Table of crystals that contain yttrium with their band gaps

Calculations with PBE, run in FLEUR, provide the band gaps of the 10 crystals that contain yttrium in the table below. We take the mean atomic mass from the chemical formula. No calculation is needed for it.

| crystal | mean atomic mass (u) | band gap (eV) |
|---|---|---|
| SrY2Si2 (P4mm) | 64.32 | 0.00 |
| LaYAl4 (F-43m) | 55.96 | 0.00 |
| LaYO3 (Pnma) | 55.16 | 4.38 |
| YPt2Sb2 (I4/mmm) | 144.52 | 0.00 |
| YSc2AlN4 (P4/mmm) | 32.73 | 0.23 |
| Y2MgSe4 (spinel) | 74.00 | 1.33 |
| Y2GeS4 (I-4m2) | 54.10 | 1.22 |
| YSc4N5 (R-3m) | 33.88 | 0.00 |
| LaY4Mg5 (P4/mmm) | 61.61 | 0.00 |
| YSc8InN10 (P-1) | 35.17 | 0.48 |

Across the table, the band gap and the mean atomic mass vary without any evident connection.